The table listed the density, formation energy and mean nearest-neighbour distance of 15 crystals that contain indium, calculated with PET-OMat-S in UPET 0.3.1.

| crystal | structure | density (g/cm³) | formation energy (eV/atom) | mean nearest-neighbour distance (Å) |
|---|---|---|---|---|
| AlInP2 | P-4m2 | 3.6 | -0.420 | 2.44 |
| NaLiIn2Se4 | C222_1 | 3.9 | -0.822 | 2.63 |
| Al5InAs6 | P3m1 | 4.0 | -0.421 | 2.50 |
| Al2InAs2P | Imm2 | 4.0 | -0.409 | 2.48 |
| Al3Ga2InAs6 | P1 | 4.4 | -0.377 | 2.49 |
| Al2In2SbAs3 | Pm | 4.7 | -0.274 | 2.55 |
| GaIn3AsP3 | Pmm2 | 4.7 | -0.253 | 2.53 |
| AlInSbAs | P222_1 | 4.7 | -0.209 | 2.62 |
| InAlSb2 | Ima2 | 4.8 | -0.115 | 2.74 |
| Sc2AlIn2BN6 | Cm | 4.9 | -0.848 | 1.86 |
| AlIn3P2N2 | Cm | 5.0 | -0.181 | 2.18 |
| In4SbAs2P | Amm2 | 5.2 | -0.174 | 2.66 |
| MgIn3 | I4/mmm | 6.0 | -0.056 | 3.29 |
| BaHfInSi2 | Cmmm | 6.6 | -0.219 | 2.78 |
| InAu2 | P6_3/mmc | 14.2 | -0.102 | 2.84 |

A higher formation energy mostly went together with a higher density. An exception was Al3Ga2InAs6: its formation energy of -0.377 eV/atom was higher than the -0.848 eV/atom of Sc2AlIn2BN6, yet its density, 4.4 g/cm³, was lower than that of Sc2AlIn2BN6, 4.9 g/cm³. The density ranged from 3.6 g/cm³ for AlInP2 to 14.2 g/cm³ for InAu2.

These calculations gave no evidence on whether all the crystals can be made, and some are known only on paper.